## The maximum atomic spin moment and gap between filled and empty levels of boron-doped crystals

For this exercise, the maximum atomic spin moment and gap between filled and empty levels of 12 boron-doped crystals were calculated with PBEsol, using the unnamed code, and collected in the table below.

```
crystal   crystal structure                     defect  max. spin moment of an atom (μB)  gap between filled and empty levels (eV)
Mg2SiO4              Cmc2_1  B-doped, cell of 42 atoms                              0.51                                      0.70
CaGe2O5                Pbam  B-doped, cell of 32 atoms                              0.42                                      0.68
CaC2                   C2/m  B-doped, cell of 24 atoms                              0.17                                      0.49
HfSiO4                 P2_1  B-doped, cell of 24 atoms                              0.28                                      0.18
Si3GeO8                  C2  B-doped, cell of 48 atoms                              0.20                                      0.11
In2Si2O7               C2/m  B-doped, cell of 44 atoms                              0.40                                      0.11
SiGeN2O                P2_1  B-doped, cell of 30 atoms                              0.22                                      0.09
Y2Si2O7                C2/m  B-doped, cell of 33 atoms                              0.38                                      0.07
CaZnC2O6                R-3  B-doped, cell of 40 atoms                              0.13                                      0.00
SiO2                 P6_322  B-doped, cell of 36 atoms                              0.16                                      0.00
MgSiN2               Pna2_1  B-doped, cell of 32 atoms                              0.15                                      0.00
SrSO3                P2_1/m  B-doped, cell of 30 atoms                              0.15                                      0.00
```

When the crystals were compared by maximum atomic spin moment and by gap between filled and empty levels, a larger maximum atomic spin moment was mostly matched by a larger gap between filled and empty levels. One exception was B-doped Y2Si2O7. Its maximum atomic spin moment of 0.38 μB was larger than the 0.17 μB of B-doped CaC2, but its gap between filled and empty levels of 0.07 eV was smaller than the 0.49 eV of B-doped CaC2. For the 3 entries that contain calcium, the mean gap between filled and empty levels came to 0.39 eV, whereas the other entries gave 0.14 eV.